Band gap and electron affinity of films that contain arsenic

This report covers 7 films that contain arsenic. Their band gap and electron affinity were obtained from HISS calculations carried out with the unnamed plane-wave code. The crystal structures were relaxed beforehand with HSE06, a different method from the one used for these values.

```
crystal          crystal structure    film  band gap (eV)  electron affinity (eV)
CoAs2O6(11-20)               P-31m   9.6 Å            4.7                   4.604
Ag3AsS4(100)                Pmn2_1   7.7 Å            3.2                   3.671
ZnInAsSe(11-20)                R3m   8.3 Å            2.3                   3.692
SrMg2As2(11-20)              P-3m1  13.2 Å            2.2                   2.611
In4AsP3(11-20)                P3m1  10.5 Å            2.1                   3.715
Sr2ZnAsP(110)               Cmc2_1   4.1 Å            1.8                   1.851
Ba2ZnAsN(010)               P2_1/m   4.1 Å            1.5                   1.207
```

The largest electron affinity belongs to CoAs2O6(11-20) (4.604 eV), the smallest electron affinity to Ba2ZnAsN(010) (1.207 eV). There is a tendency in the table: a larger band gap mostly comes with a larger electron affinity. Compare Ag3AsS4(100) with In4AsP3(11-20). Although Ag3AsS4(100) has a larger band gap (3.2 eV versus 2.1 eV), its electron affinity is smaller (3.671 eV versus 3.715 eV).